Calculated volume per atom, elastic constant C13, longitudinal speed of sound and elastic constant C12 for crystals that contain gallium

Below are the volume per atom, elastic constant C13, longitudinal speed of sound and elastic constant C12 of 13 crystals that contain gallium. All values were calculated with r2SCAN using the unnamed plane-wave code.

```
crystal    structure  volume per atom (Å³)  C13 (GPa)  longitudinal speed of sound (km/s)  C12 (GPa)
Al4GaIr5      P4/mmm                 13.50      192.4                                5.28        204
YGaO3         P6_3cm                 12.29      144.4                                7.09        111
ScGaO3        P6_3cm                 10.87      141.8                                8.03        149
AlGaCu2O4       R-3m                 10.39      100.5                                7.02         88
GaInN2          P3m1                 13.45       96.1                                6.29        110
AlGa3P4        P-4m2                 20.34       62.3                                6.67         30
Ga2CuPSe2      I-4m2                 21.27       58.3                                4.98         32
Th2GaH4       I4/mcm                 13.30       56.2                                4.50         56
Ga3As2P        I-4m2                 21.88       53.3                                5.42         25
GaIn2P3         P3m1                 23.91       39.2                                5.24         45
AlGa2Sb3       I-4m2                 29.05       38.2                                4.43         19
GaIn2As2P       P3m1                 25.67       34.7                                4.60         40
Ga6SbAs5        P3m1                 23.73       29.7                                4.84         40
```

The elastic constant C12 ranges from 19 GPa for AlGa2Sb3 up to 204 GPa for Al4GaIr5. Where the elastic constant C13 is higher, the elastic constant C12 is usually higher too. A case that breaks the pattern is AlGa3P4 next to GaIn2P3. Its elastic constant C13 is higher, 62.3 GPa compared with 39.2 GPa, and still its elastic constant C12 is lower, 30 GPa compared with 45 GPa. Averaged over the 5 crystals that contain phosphorus, the elastic constant C12 is 34 GPa. The other crystals average 97 GPa.